**Crystals of space group Pmc2_1 that contain nitrogen: mean nearest-neighbour distance and lattice parameter c**

The table lists the mean nearest-neighbour distance and lattice parameter c of 14 crystals of space group Pmc2_1 that contain nitrogen, calculated with r2SCAN in VASP 6.6.1.

| crystal | mean nearest-neighbour distance (Å) | c (Å) |
|---|---|---|
| AlBN2 | 1.659 | 4.5544 |
| GaBPN | 1.798 | 5.1505 |
| AlCoNO | 1.860 | 4.9870 |
| ZnAlNO | 1.864 | 5.0891 |
| Zn3MoN4 | 1.880 | 5.3585 |
| AlCdNO | 1.922 | 5.2868 |
| ZnGaNO | 1.922 | 5.2118 |
| GaInN2 | 2.003 | 5.4616 |
| ZnInNO | 2.037 | 5.4860 |
| AlTlPN | 2.117 | 5.9137 |
| ScInN2 | 2.119 | 5.5135 |
| WMoN2 | 2.165 | 5.6693 |
| GaInSbN | 2.209 | 6.1976 |
| In2PN | 2.277 | 6.2941 |

The largest lattice parameter c belongs to In2PN (6.2941 Å), the smallest lattice parameter c to AlBN2 (4.5544 Å). As a rule, the mean nearest-neighbour distance is larger where the lattice parameter c is larger. Against this, Zn3MoN4 has a larger lattice parameter c than ZnGaNO (5.3585 Å against 5.2118 Å) but a smaller mean nearest-neighbour distance (1.880 Å against 1.922 Å). In the series ZnAlNO 5.0891 Å, ZnGaNO 5.2118 Å, ZnInNO 5.4860 Å, one element moves down its group and the lattice parameter c rises at each step.